# Crystals that contain oxygen: maximum atomic spin moment, band gap on the k-point mesh and volume per atom

The table lists maximum atomic spin moment, band gap on the k-point mesh and volume per atom for 9 crystals that contain oxygen, calculated with PBE+U in VASP 6.6.1. Zero stands for any gap under 0.1 eV. Whether all of these crystals can be made does not follow from the calculations. Some are known only on paper.

| crystal | max. spin moment of an atom (μB) | gap on the k-point mesh (eV) | volume per atom (Å³) |
|---|---|---|---|
| Sr2VCu2O5 (Immm) | 1.6 | 0.00 | 13.4 |
| CrOsO5 (C2/c) | 2.0 | 0.00 | 16.0 |
| V2InMo4O17 (P-3m1) | 0.7 | 0.00 | 15.7 |
| V2InAgO6 (Cmcm) | 1.1 | 0.35 | 11.2 |
| Li4Mn5Fe3O16 (Cm) | 4.3 | 0.42 | 10.2 |
| MgZn8NiO10 (Cm) | 1.8 | 0.60 | 12.3 |
| LiCoP2O7 (P1) | 3.2 | 1.25 | 10.6 |
| V2Al4O9 (Pbam) | 1.9 | 2.06 | 11.7 |
| CaCo2B2O6 (I4cm) | 2.7 | 2.38 | 11.1 |

A larger band gap on the k-point mesh tends to go with a smaller volume per atom, with some exceptions. The trend does not hold for V2Al4O9 and Li4Mn5Fe3O16. V2Al4O9 has the larger band gap on the k-point mesh, 2.06 eV against 0.42 eV, but its volume per atom is larger, 11.7 Å³ against 10.2 Å³. Likewise, MgZn8NiO10 has a larger band gap on the k-point mesh than V2InAgO6 (0.60 eV against 0.35 eV), and its volume per atom (12.3 Å³) is nonetheless larger than that of V2InAgO6 (11.2 Å³).